Calculations with PBEsol, carried out in GPAW, yielded the effective electron mass, volume per atom, effective hole mass and density of the 10 crystals that contain sulfur shown in the table.

| crystal | electron mass (mₑ) | volume per atom (Å³) | hole mass (mₑ) | density (g/cm³) |
|---|---|---|---|---|
| Zn3CdSeS3 (P3m1) | 0.1 | 21.28 | 0.35 | 4.718 |
| MgCd2SeS2 (Imm2) | 0.2 | 24.99 | 0.35 | 4.343 |
| Zn4SeS3 (P3m1) | 0.1 | 19.95 | 0.37 | 4.543 |
| In2Ag2GeS6 (Cc) | 0.2 | 22.59 | 0.93 | 4.747 |
| Cd8SeS7 (P3m1) | 0.1 | 25.01 | 0.36 | 4.990 |
| MgZn2SeS2 (P3m1) | 0.2 | 21.36 | 0.34 | 3.862 |
| ZnPbS2 (P3m1) | 0.4 | 25.39 | 0.55 | 5.505 |
| LiGaSeS (P2/m) | 0.5 | 17.63 | 0.43 | 4.420 |
| Cd4TeSe2S (Pmm2) | 0.1 | 28.47 | 0.14 | 5.593 |
| MgCd3Te2SeS (Pmm2) | 0.1 | 29.45 | 0.52 | 5.129 |

- A higher density is in general accompanied by a larger volume per atom.
- An exception is formed by Zn3CdSeS3 and MgCd2SeS2: Zn3CdSeS3 has the higher density (4.718 g/cm³ against 4.343 g/cm³), yet its volume per atom is smaller (21.28 Å³ against 24.99 Å³).
- For mass in u and volume in Å³, density in g/cm³ is calculated as 1.6605 multiplied by the mean atomic mass and divided by the volume per atom.
- Crystals that contain cadmium, 5 in number, average 25.84 Å³ in volume per atom, while the remaining crystals average 21.38 Å³.